### Results for crystals that contain antimony: maximum atomic spin moments

For this table we calculated the maximum atomic spin moments of 8 crystals that contain antimony, using LDA as implemented in PySCF 2.15.1. The geometries going into these calculations come from a prior relaxation with PBEsol. Unlike the other columns, the mean atomic mass is worked out from the formula alone.

| crystal | mean atomic mass (u) | max. spin moment of an atom (μB) |
|---|---|---|
| EuAuSb (P6_3/mmc) | 157 | 6.997 |
| EuCuSb (P6_3/mmc) | 112 | 7.009 |
| TmSb (rock salt) | 145 | 1.530 |
| HoSb (rock salt) | 143 | 3.860 |
| FeSbTe2S2 (P-6m2) | 83 | 1.587 |
| EuPdSb (P6_3/mmc) | 127 | 6.891 |
| EuZnSb (P6_3/mmc) | 113 | 7.151 |
| CeSb (rock salt) | 131 | 1.097 |

At the upper end of the maximum atomic spin moment range is EuZnSb, with 7.151 μB. At the lower end is CeSb, with 1.097 μB. In this table, mean atomic mass and maximum atomic spin moment do not appear to be related in any clear way. Of the crystals in the table, 4 contain europium. Their mean maximum atomic spin moment is 7.012 μB, while the rest average 2.018 μB.